**Calculated work function, mean nearest-neighbour distance and density of states near the Fermi level of films with (110) faces that contain ruthenium**

Here we collect 9 films with (110) faces that contain ruthenium together with their work function, mean nearest-neighbour distance and density of states near the Fermi level. Every value was calculated with LDA, using Quantum ESPRESSO.

\begin{tabular}{lrrrrr}
\hline
crystal & crystal structure & film & work function (eV) & mean nearest-neighbour distance (Å) & DOS within 0.2 eV of the Fermi level (states/eV per atom) \\
\hline
MgAl2Ru3(110) & – & 12 Å, Mg at the surface & 4.089 & 2.5439 & 1.0 \\
AlGaRu2(110) & – & 8 Å, Ga at the surface & 4.955 & 2.5397 & 0.9 \\
AlRu(110) & – & 8 Å, Al at the surface & 4.953 & 2.5450 & 0.9 \\
TiAlRu2(110) & – & 8 Å, Ti at the surface & 5.064 & 2.5493 & 0.8 \\
ZrAl2Ru3(110) & – & 12 Å, Zr at the surface & 4.627 & 2.5503 & 0.8 \\
ZrAlRu2(110) & – & 8 Å, Zr at the surface & 4.603 & 2.5600 & 0.7 \\
TiAl2Ru3(110) & – & 12 Å, Ti at the surface & 4.973 & 2.5283 & 0.6 \\
TiRu(110) & CsCl type & 12.8 Å & 4.727 & 2.5667 & 0.6 \\
Al2Ru(110) & antifluorite & 12.2 Å & 4.668 & 2.4637 & 0.4 \\
\hline
\end{tabular}

Of all the crystals in the table, TiAlRu2(110) has the largest work function, 5.064 eV, and MgAl2Ru3(110) the smallest, 4.089 eV. Knowing the mean nearest-neighbour distance of a crystal in this table tells us little about its work function. Take MgAl2Ru3(110) and AlRu(110): their mean nearest-neighbour distances (2.5439 Å and 2.5450 Å) are close, while their work functions (4.089 eV and 4.953 eV) are clearly apart.